Calculated gap between filled and empty levels and maximum atomic spin moment of point defects in crystals that contain indium

Calculated values of gap between filled and empty levels and maximum atomic spin moment are given below for 6 point defects in crystals that contain indium. All were obtained with PBE using VASP.

| crystal | crystal structure | defect | gap between filled and empty levels (eV) | max. spin moment of an atom (μB) |
|---|---|---|---|---|
| InSb | Cmc2_1 | 25% Ti, +3.6% biaxial strain in the (11-20) plane | 0.0 | 0.847 |
| AlInO3 | Imma | 16.7% N | 0.7 | 0.540 |
| Ga2In2AsPN2 | Pm | In vacancy (site 1 of 4), cell of 23 atoms | 0.0 | 0.282 |
| Ga2In2SeS3 | Pm | Pb-doped, cell of 32 atoms | 0.1 | 0.186 |
| InS | – | 5.56% Sb, sheet | 0.2 | 0.164 |
| GaInSb2 | P-4m2 | In vacancy, cell of 31 atoms | 0.0 | 0.059 |

Averaged over the 3 crystals that contain gallium, the gap between filled and empty levels is 0.0 eV. For the other crystals the average is 0.3 eV. The gap between filled and empty levels and the maximum atomic spin moment do not appear to be related in any clear way here.